## Volume per atom and density of crystals of 5 elements

Ran 12 crystals of 5 elements in VASP 6.6.1 with HSE06+D3. The table lists the resulting volume per atom and density. Mean atomic mass was taken from the chemical formula. No calculation involved.

| crystal | structure | volume per atom (Å³) | mean atomic mass (u) | density (g/cm³) |
|---|---|---|---|---|
| PdH12C12N2Cl4 | P-1 | 11.76 | 14.0 | 2.0 |
| PH2C8OF3 | P-1 | 12.22 | 13.5 | 1.8 |
| H3C4S2NO | P-1 | 12.75 | 13.2 | 1.7 |
| AsH2C8SF3 | P-1 | 13.04 | 17.5 | 2.2 |
| PTeH2C8F3 | P-1 | 13.82 | 20.9 | 2.5 |
| H2C9S2N2Cl2 | P-1 | 14.22 | 16.1 | 1.9 |
| HgH4C3NCl2 | P-1 | 14.39 | 29.6 | 3.4 |
| P2H2C9S2Cl2 | P-1 | 16.01 | 18.1 | 1.9 |
| H2C9S2I2N2 | P-1 | 16.82 | 26.8 | 2.6 |
| HgH4C3I2N | P-1 | 18.80 | 46.2 | 4.1 |
| BiSb5Te3Se4S2 | P1 | 28.96 | 105.4 | 6.0 |
| Bi3Sb3Te3Se4S2 | P1 | 29.39 | 117.0 | 6.6 |

Most crystals here follow one pattern. The higher the mean atomic mass, the larger the volume per atom. A few break it. PdH12C12N2Cl4 and H3C4S2NO go against this. Mean atomic mass: 14.0 u for PdH12C12N2Cl4, 13.2 u for H3C4S2NO. Volume per atom: 11.76 Å³ for PdH12C12N2Cl4, 12.75 Å³ for H3C4S2NO. So PdH12C12N2Cl4 has the higher mean atomic mass but the smaller volume per atom. Bi3Sb3Te3Se4S2 has the largest volume per atom in the table, 29.39 Å³. PdH12C12N2Cl4 has the smallest, 11.76 Å³. The 3 crystals that contain tellurium average 24.06 Å³ in volume per atom. The others average 14.45 Å³.